### Table of volume per atom and formation energy, crystals that contain sulfur

For 14 crystals that contain sulfur, volume per atom and formation energy were calculated with PBE+D3(BJ), using VASP. The results are tabulated below. The mass column is derived from the formula alone.

```
crystal,volume per atom (Å³),mean atomic mass (u),formation energy (eV/atom)
MgSO (R3),13.27,24,-1.57
ZrTaTeS3 (Pm),21.90,83,-1.18
Ta2WMoS8 (Cm),18.06,75,-1.06
NbMo3Se4S4 (Pm),18.81,69,-0.88
TiSn2Se3S3 (R3),23.07,69,-0.64
W3MoSe7S (P3m1),19.51,103,-0.63
W3SnS8 (Imm2),18.71,77,-0.61
FeS (P4/nmm),15.43,44,-0.59
Al4TeSe2S (R3m),25.10,53,-0.59
Ga8Se7S (P3m1),24.04,71,-0.57
Ga2In4Se3S3 (Cm),23.99,78,-0.51
Sn2SeS3 (R-3m),23.90,69,-0.50
In6Te4SeS (Cm),28.96,109,-0.34
BiSbTeS2 (P2/m),27.13,104,-0.27
```

In most pairs of crystals, the one with the higher formation energy also has the larger volume per atom. An exception: FeS has a higher formation energy than ZrTaTeS3 (-0.59 eV/atom, -1.18 eV/atom), while its volume per atom of 15.43 Å³ is smaller than the 21.90 Å³ of ZrTaTeS3. The largest volume per atom in the table belongs to In6Te4SeS (28.96 Å³), the smallest to MgSO (13.27 Å³).

Not all of these crystals are known to be makeable. Some are purely hypothetical, and these calculations cannot tell which can be made.